## Crystals of three elements, minimum direct gaps

Calculated minimum direct gaps for 12 crystals of three elements (revPBE, SIESTA). The crystal structures used here come from relaxations done with r2SCAN. The column of mean atomic mass was worked out from the formulae, not calculated.

```
crystal,structure,minimum direct gap (eV),mean atomic mass (u)
Y4Sb2Te3,P-43m,0.198,109.10
Si5Ge7P16,P1,0.394,40.87
InAlSb2,P3m1,0.510,96.33
NiSnO3,R3c,0.518,45.08
KNbSe3,R3m,0.683,73.78
ZrSO,P4/nmm,0.815,46.43
TiNiO3,R3c,1.253,30.91
NbRuSb,half-Heusler,1.433,105.25
LuNbO4,P-4m2,1.967,55.31
K6ZnSe4,P6_3mc,2.020,55.99
Zn2As2O7,C2/m,2.695,35.69
Hf3SnO8,P2/m,3.155,65.18
```

Between the mean atomic mass and the minimum direct gap there is no clear connection in this set. Of all entries, Hf3SnO8 shows the largest minimum direct gap (3.155 eV) and Y4Sb2Te3 the smallest (0.198 eV). Split by whether they contain oxygen: 6 crystals do, with a mean minimum direct gap of 1.734 eV, and the rest average 0.873 eV.